# Calculated lattice parameter a, shear modulus and bulk modulus for a set of crystals of space group Fm-3m that contain niobium

The lattice parameter a, shear modulus and bulk modulus shown below for 6 crystals of space group Fm-3m that contain niobium were calculated with PET-MAD-S 1.6, with every run done in UPET 0.3.1.

| crystal | a (Å) | shear modulus (GPa) | bulk modulus (GPa) |
|---|---|---|---|
| TaNb3 | 6.631 | 17 | 111.7 |
| Nb3Mo | 6.538 | 30 | 126.2 |
| Ta3Nb | 6.626 | 27 | 126.7 |
| Nb3W | 6.549 | 29 | 139.6 |
| Nb3Al | 6.538 | 23 | 141.4 |
| NbW3 | 6.407 | 101 | 202.1 |

In this set, a higher shear modulus generally comes with a smaller lattice parameter a, although the relation is not strict. Compare Nb3W and Nb3Al. The shear modulus of Nb3W (29 GPa) is higher than that of Nb3Al (23 GPa), but the lattice parameter a of Nb3W (6.549 Å) is larger than that of Nb3Al (6.538 Å). TaNb3 has the largest lattice parameter a in the set, at 6.631 Å, while the smallest lattice parameter a belongs to NbW3, at 6.407 Å.